We calculate the defect formation energy and maximum gap near the Fermi level of 7 point defects in crystals that contain aluminium with PBE, using Quantum ESPRESSO, and collect the results in the table below.

| crystal | crystal structure | defect | defect formation energy (eV) | max. gap near the Fermi level (eV) |
|---|---|---|---|---|
| AlGaO3 | C2/m | O vacancy (4-fold site), cell of 29 atoms | 4.328 | 3.0 |
| AlGaIn2P4 | P-42m | O interstitial, cell of 33 atoms | -2.003 | 1.1 |
| AlIn3N4 | Pm | N vacancy (site 1 of 4), cell of 31 atoms | 2.381 | 1.3 |
| GaAlAs2 | R3m | As-on-Al antisite, cell of 28 atoms | 2.247 | 0.4 |
| Al3Ga2InN6 | Cm | In-on-Al antisite (site 3 of 3), cell of 36 atoms | 3.281 | 1.8 |
| AlN | wurtzite | Li interstitial, cell of 37 atoms | 4.003 | 4.0 |
| Al2GaN3 | P6_3mc | N vacancy (next to 1 Al and 3 Ga), cell of 47 atoms | 3.605 | 1.9 |

Of all crystals listed, the O vacancy in AlGaO3 shows the highest defect formation energy, at 4.328 eV, while the O interstitial in AlGaIn2P4 shows the lowest, at -2.003 eV. The data show a broad trend in which the defect formation energy is higher where the maximum gap near the Fermi level is larger.

Compared with the As-on-Al antisite in GaAlAs2, the O interstitial in AlGaIn2P4 has a larger maximum gap near the Fermi level (1.1 eV against 0.4 eV) but a lower defect formation energy (-2.003 eV against 2.247 eV), contrary to the trend. For the 3 crystals that contain indium, we find a mean defect formation energy of 1.220 eV. The remaining crystals average 3.546 eV. The defect energies describe neutral defects, with atoms exchanged with the pure elements.